Calculated refractive index, elastic constant C13 and shear modulus for crystals of three elements

The table lists 16 crystals of three elements with their refractive index, elastic constant C13 and shear modulus. All values were calculated with PBEsol in VASP.

| crystal | structure | long-wavelength refractive index | C13 (GPa) | shear modulus (GPa) |
|---|---|---|---|---|
| GaInO3 | R3c | 2.2 | 104.1 | 75 |
| ScInO3 | P3m1 | 2.3 | 100.4 | 41 |
| NbBiO4 | I4_1/amd | 2.3 | 86.4 | 34 |
| NaSnN | P6_3mc | 2.9 | 14.6 | 34 |
| KMgSb | P4/nmm | 2.8 | 14.1 | 15 |
| RbTcO4 | I4_1/a | 1.7 | 14.4 | 9 |
| YPS4 | I-4 | 2.7 | 20.1 | 17 |
| CsLaS2 | R-3m | 2.2 | 25.1 | 22 |
| Ge5SnN8 | I-4 | 2.5 | 137.9 | 84 |
| Al3GaH12 | R-3m | 2.0 | 9.3 | 31 |
| Zr2CN4 | P-3m1 | 2.7 | 115.8 | 33 |
| ZnBeS2 | P6_3mc | 2.4 | 46.1 | 45 |
| Be2CdN2 | P-3m1 | 2.7 | 119.4 | 74 |
| LiNbO3 | R3c | 2.3 | 71.7 | 67 |
| Ba3SeS2 | P-6m2 | 2.3 | 28.0 | 22 |
| Mg3Se2S | P3m1 | 2.1 | 34.9 | 16 |

- For these crystals, the shear modulus and the refractive index appear to be unrelated.
- Compare GaInO3 and Be2CdN2. Their shear modulus is nearly the same, 75 GPa and 74 GPa. Their refractive index, however, differs clearly: 2.2 and 2.7.
- At the top of the range lies NaSnN, with a refractive index of 2.9. At the bottom lies RbTcO4, with 1.7.